**Calculated band gap and effective hole mass of crystals that contain oxygen**

This table records the band gap and effective hole mass calculated for 14 crystals that contain oxygen. VASP 6.6.1 was used with rSCAN throughout. All crystals were taken in structures that had already been relaxed with r2SCAN. The mean atomic mass was obtained from the formula of each crystal, not from the calculations.

```
crystal,structure,band gap (eV),mean atomic mass (u),hole mass (mₑ)
La2NiHgO6,R-3,1.1,63,1.124
SiGeAs2O,P2_1,1.1,53,0.618
Ca8Bi3SbO2,Amm2,1.1,79,0.232
Ca4BiSbO,Cmcm,1.2,72,0.255
Zr2Pb4Sb2O13,Imm2,1.9,70,0.964
AlBiO3,P-3m1,1.9,57,1.372
HfW2SnO10,Pm,2.0,59,2.103
SiGeSn2O8,Pmmm,2.0,39,1.597
LaTaPb2O6,Fm-3m,2.1,83,0.551
ScBiO3,P-3m1,2.2,60,1.024
HfSiSn2O8,Pmmm,2.3,48,2.045
TaAlPb2O6,Fm-3m,3.2,72,0.465
HfGeO4,C2/m,4.2,53,2.342
ZrHfSiGeO8,P2,4.7,42,1.545
```

The largest effective hole mass in the table, 2.342 mₑ, was found for HfGeO4. The smallest, 0.232 mₑ, was found for Ca8Bi3SbO2. In most cases, a larger effective hole mass went with a lower mean atomic mass. La2NiHgO6 and SiGeAs2O went against this. With an effective hole mass of 1.124 mₑ, La2NiHgO6 exceeded SiGeAs2O, at 0.618 mₑ, yet the mean atomic mass of La2NiHgO6 was 63 u and thus higher than the 53 u of SiGeAs2O.

Some of these crystals exist only on paper, and calculations of this kind could not show whether all of them can be made.